# Calculated effective electron mass and band gap for crystals that contain gallium

Using VASP 6.6.1 and TASK, the effective electron mass and band gap were calculated for 7 crystals that contain gallium. The results are tabulated below. The crystal structures used here had previously been relaxed with PBEsol. Of the quantities listed, the mean atomic mass is the one determined by the formula and not by the calculations.

| crystal | electron mass (mₑ) | band gap (eV) | mean atomic mass (u) |
|---|---|---|---|
| Al2Ga3InSb3As3 (P1) | 0.15 | 0.76 | 81 |
| GaInCdTe4 (I-4) | 0.44 | 1.86 | 115 |
| GaCuHg2Te4 (I-4) | 0.03 | 0.37 | 131 |
| LiGaHg2Te4 (I-4) | 0.14 | 1.35 | 124 |
| AgGaS2 (I-42d) | 0.23 | 2.30 | 60 |
| CaGaInTe4 (I-4) | 0.30 | 1.51 | 105 |
| GaAgHg2Te4 (I-4) | 0.04 | 0.38 | 136 |

Taken as a whole, the entries with a larger effective electron mass also show a larger band gap in most cases. One departure concerns Al2Ga3InSb3As3 and LiGaHg2Te4. The effective electron mass is 0.15 mₑ for Al2Ga3InSb3As3 and 0.14 mₑ for LiGaHg2Te4, while the band gap is 0.76 eV and 1.35 eV respectively, so the band gap of Al2Ga3InSb3As3 is smaller despite the larger effective electron mass. Of all entries, GaInCdTe4 shows the largest effective electron mass (0.44 mₑ). At the other end stands GaCuHg2Te4, with 0.03 mₑ.

These results do not indicate whether every crystal listed can be made. Some of them exist only on paper.